## Computed mean nearest-neighbour distance, minimum optical phonon frequency and elastic constant C44 for crystals of space group P-6m2

Calculations with MACE-MPA-0 in MACE were carried out for 13 crystals of space group P-6m2. The resulting mean nearest-neighbour distance, minimum optical phonon frequency and elastic constant C44 are summarized in the table.

```
crystal    mean nearest-neighbour distance (Å)  min. optical phonon at Γ (cm⁻¹)  C44 (GPa)
ZnIn2SiO6                               1.9208                            64.38       46.2
ZnGa2SnO6                               2.0096                           -48.98       31.1
Zr3TaC4                                 2.1975                           117.53      122.1
TaNb3N4                                 2.2115                           104.35      169.7
Ca3ZnO4                                 2.2267                            93.90       58.0
TaVBe2Ga2                               2.3649                           145.79      141.7
HfTaAlC                                 2.3903                            53.34      103.2
SiGe                                    2.3988                            92.76       40.8
Co4GeSn                                 2.4146                           -89.07       21.5
CoRu7                                   2.6264                            66.59      163.1
MnZnAl9Mo                               2.6303                           -80.15        0.2
InSb2P3                                 2.6720                            57.36       18.5
Au2SnBi                                 2.8785                            50.12       16.2
```

- In most cases, the elastic constant C44 is higher where the minimum optical phonon frequency is higher.
- The tendency does not hold for SiGe and HfTaAlC. With a minimum optical phonon frequency of 92.76 cm⁻¹, SiGe exceeds HfTaAlC (53.34 cm⁻¹), but its elastic constant C44, 40.8 GPa, is lower than that of HfTaAlC, 103.2 GPa.
- The elastic constant C44 is highest for TaNb3N4 (169.7 GPa) and lowest for MnZnAl9Mo (0.2 GPa).

By convention, imaginary phonon frequencies are reported here with a negative sign. Any such value means that the structure is not stable in this form.